## Computed electron affinity and minimum direct gap for films that contain oxygen

For 10 films that contain oxygen, the electron affinity and minimum direct gap were calculated with PW91 using SIESTA and are given below. All structures had been relaxed with PBEsol prior to these calculations.

```json
[
  {"crystal": "Sr2ZrHfO6(100)", "crystal structure": "I4/m", "film": "5.7 Å", "electron affinity (eV)": 0.918, "minimum direct gap (eV)": 4.22},
  {"crystal": "LiAlO2(001)", "crystal structure": "P4_12_12", "film": "9.4 Å", "electron affinity (eV)": 2.503, "minimum direct gap (eV)": 3.90},
  {"crystal": "HfO2(100)", "crystal structure": "–", "film": "7 Å, O at the surface", "electron affinity (eV)": 1.967, "minimum direct gap (eV)": 3.80},
  {"crystal": "SrZrO3(100)", "crystal structure": "Pnma", "film": "8.7 Å", "electron affinity (eV)": 2.028, "minimum direct gap (eV)": 3.56},
  {"crystal": "TiO2(001)", "crystal structure": "C2/m", "film": "12.5 Å", "electron affinity (eV)": 4.228, "minimum direct gap (eV)": 2.86},
  {"crystal": "In2Si2O7(110)", "crystal structure": "C2/m", "film": "15.6 Å", "electron affinity (eV)": 4.936, "minimum direct gap (eV)": 2.47},
  {"crystal": "Li2NbSbO6(010)", "crystal structure": "Amm2", "film": "6.6 Å", "electron affinity (eV)": 5.554, "minimum direct gap (eV)": 2.19},
  {"crystal": "ScZnInO4(11-20)", "crystal structure": "R3m", "film": "8.5 Å", "electron affinity (eV)": 3.303, "minimum direct gap (eV)": 1.99},
  {"crystal": "HfSnO4(100)", "crystal structure": "Cmmm", "film": "13.6 Å", "electron affinity (eV)": 6.042, "minimum direct gap (eV)": 1.48},
  {"crystal": "In2O3(100)", "crystal structure": "C2/m", "film": "5.8 Å", "electron affinity (eV)": 5.519, "minimum direct gap (eV)": 0.84}
]
```

In most cases, the electron affinity is smaller where the minimum direct gap is larger. In2Si2O7(110) departs from this trend: its minimum direct gap of 2.47 eV exceeds the 1.99 eV of ScZnInO4(11-20), yet its electron affinity of 4.936 eV is larger than the 3.303 eV of ScZnInO4(11-20). The largest minimum direct gap belongs to Sr2ZrHfO6(100) (4.22 eV), the smallest to In2O3(100) (0.84 eV). Crystals that contain indium, 3 in number, average 1.77 eV in minimum direct gap, while the rest average 3.14 eV.